The values of mean nearest-neighbour distance, density and formation energy in this table are calculated, not measured. They come from PET-OMat-S runs in UPET for 10 crystals that contain silver.

| crystal | structure | mean nearest-neighbour distance (Å) | density (g/cm³) | formation energy (eV/atom) |
|---|---|---|---|---|
| Ag2Ir3Ru5 | Cmmm | 2.685 | 14.643 | 0.402 |
| Co2Cu2Ag | R-3m | 2.511 | 9.195 | 0.163 |
| Ag2Ru | antifluorite | 2.699 | 8.687 | 1.058 |
| Ag5AuSn6 | P-3m1 | 2.870 | 8.286 | -0.014 |
| CuAgHgSiTe4 | I-4 | 2.647 | 6.188 | -0.116 |
| NiAgSe2S2 | P2/m | 2.331 | 5.565 | -0.121 |
| In3AgAs2Te2 | P-4m2 | 2.731 | 5.519 | -0.259 |
| Ca3Ag3AsP2 | P-6 | 2.793 | 5.165 | -0.765 |
| Ti2Al5Ag | Amm2 | 2.773 | 4.374 | -0.295 |
| Ga2AgS4 | I4/mmm | 2.276 | 3.989 | 0.110 |

Where the formation energy is higher, the density is mostly higher too. Ga2AgS4 has a higher formation energy than NiAgSe2S2, at 0.110 eV/atom against -0.121 eV/atom. Yet its density is lower, at 3.989 g/cm³ against 5.565 g/cm³.